### Crystals that contain tellurium: formation energy, band gap and density

This table gives calculated formation energy, band gap and density of 15 crystals that contain tellurium. The calculations were done with AM05 in VASP 6.6.1. The mean atomic mass is not a calculated result. It follows from the chemical formula.

| crystal | structure | formation energy (eV/atom) | mean atomic mass (u) | band gap (eV) | density (g/cm³) |
|---|---|---|---|---|---|
| GeSb2Te4 | I-4m2 | -0.01 | 118.08 | 0.000 | 6.34 |
| KGaTe2 | I-42d | -0.64 | 91.01 | 1.427 | 4.12 |
| ZnTe | P6_422 | -0.27 | 96.49 | 0.443 | 6.33 |
| GeSnTe2 | P4/mmm | -0.15 | 111.63 | 0.000 | 6.48 |
| Cd4TeSe3 | Pmm2 | -0.53 | 101.77 | 0.396 | 5.62 |
| InPbTe2 | P4/mmm | -0.30 | 144.31 | 0.000 | 7.52 |
| Ge3SnTe4 | C2/m | -0.13 | 105.88 | 0.157 | 6.47 |
| GaAgTe2 | I-42d | -0.25 | 108.20 | 0.286 | 5.96 |
| GeSb2Te2Se2 | I-4m2 | -0.06 | 104.18 | 0.000 | 6.03 |
| ZrSn3Te8 | R-3m | -0.26 | 122.35 | 0.000 | 6.43 |
| SiTe2 | P4_12_12 | 0.03 | 94.43 | 0.733 | 4.74 |
| K2VAgTe4 | Fddd | -0.53 | 93.43 | 0.587 | 4.51 |
| GeTe2 | P4_12_12 | 0.06 | 109.28 | 0.322 | 5.46 |
| TaNbTe8 | P422 | -0.31 | 129.47 | 0.000 | 7.42 |
| ZnTe | NiAs type | -0.13 | 96.49 | 0.000 | 6.99 |

A higher density tends to come with a smaller band gap. The trend does not always hold. Ge3SnTe4 has a higher density than GeSb2Te2Se2 (6.47 g/cm³ against 6.03 g/cm³), yet its band gap is larger: 0.157 eV compared with 0.000 eV. AM05 tends to give band gaps below the measured values.